Longitudinal speed of sound, transverse speed of sound and elastic constant C13 of crystals that contain aluminium: calculated values

I calculated the longitudinal speed of sound, transverse speed of sound and elastic constant C13 of 11 crystals that contain aluminium with GFN1-xTB, using tblite, and the values are collected below. These calculations do not show whether all of these crystals can be made, and some of them exist only on paper.

```
crystal      structure  longitudinal speed of sound (km/s)  transverse speed of sound (km/s)  C13 (GPa)
AlIn5P6          P-4m2                                 5.0                             2.505         57
Al2GaAs3         I-4m2                                 4.9                             2.571         51
AlGaIn4P6         P3m1                                 5.1                             2.620         43
AlGaIn2P4         P3m1                                 5.3                             2.770         43
Al8As4P3N          R3m                                 5.8                             3.075         41
AlInP2            P3m1                                 5.5                             2.855         40
Al2GaAs3          P3m1                                 4.9                             2.577         38
Al2AsP             R3m                                 6.0                             3.255         38
Al7AsP6            R3m                                 6.9                             3.832         37
GaAlP2            P3m1                                 6.3                             3.549         33
Al2Ga4As3P3       P3m1                                 5.0                             2.813         26
```

AlIn5P6 has the highest elastic constant C13 in the table (57 GPa), and Al2Ga4As3P3 has the lowest elastic constant C13 (26 GPa). In general, where the elastic constant C13 is higher, the transverse speed of sound tends to be lower. One exception is Al2AsP: its elastic constant C13 is higher than that of Al2Ga4As3P3 (38 GPa against 26 GPa), yet its transverse speed of sound is higher (3.255 km/s against 2.813 km/s). The mean elastic constant C13 is 46 GPa for the 4 crystals that contain indium and 38 GPa for the remaining ones.